Listed below are 19 crystals of four elements together with their band gaps, as calculated in VASP at the mBJ level. Structural relaxation was carried out earlier with PBE and not repeated for these calculations. The mean atomic mass is simply read off from the formula of each crystal, not obtained from the calculations.

| crystal | structure | mean atomic mass (u) | band gap (eV) |
|---|---|---|---|
| MgZnAl4O8 | F-43m | 23.3 | 6.05 |
| AlInP6O18 | P1 | 23.7 | 7.07 |
| MgSnB2O6 | R-3 | 26.1 | 5.11 |
| KLi6BiO6 | R-3m | 27.6 | 2.57 |
| CaTi2PbO6 | I4mm | 43.9 | 2.70 |
| ZrAl2PbO6 | I-42m | 44.8 | 2.64 |
| Al2Ga2AsP3 | Amm2 | 45.2 | 2.19 |
| SrCaSn2O6 | P4/mmm | 46.1 | 3.04 |
| Sr2ScS3F | I4mm | 47.9 | 2.68 |
| KCrSeS | R3m | 50.5 | 2.04 |
| Ba3SrZr4O12 | Pm | 52.8 | 4.25 |
| Ca2TaBiO6 | Pmm2 | 56.6 | 2.91 |
| TaNbAg2O6 | P4/m | 58.6 | 1.54 |
| MgZn2CdSe4 | Pm | 72.9 | 2.56 |
| AlInSbP | Cm | 73.6 | 1.07 |
| InTlCu2Se4 | I-4 | 95.3 | 0.00 |
| Sn3TeSeS | Imm2 | 99.1 | 0.00 |
| Zr2Pb2Se5S | Amm2 | 102.4 | 0.58 |
| ZnHgTeSe | Pmm2 | 118.1 | 0.73 |

- The mean atomic mass and the band gap tend to move in opposite directions: a higher mean atomic mass mostly goes with a smaller band gap.
- One case running against this is Ba3SrZr4O12, whose mean atomic mass (52.8 u) exceeds that of KLi6BiO6 (27.6 u) while its band gap (4.25 eV) is larger than that of KLi6BiO6 (2.57 eV).
- Averaged over the 10 crystals that contain oxygen, the band gap is 3.79 eV. For the remaining crystals it is 1.32 eV.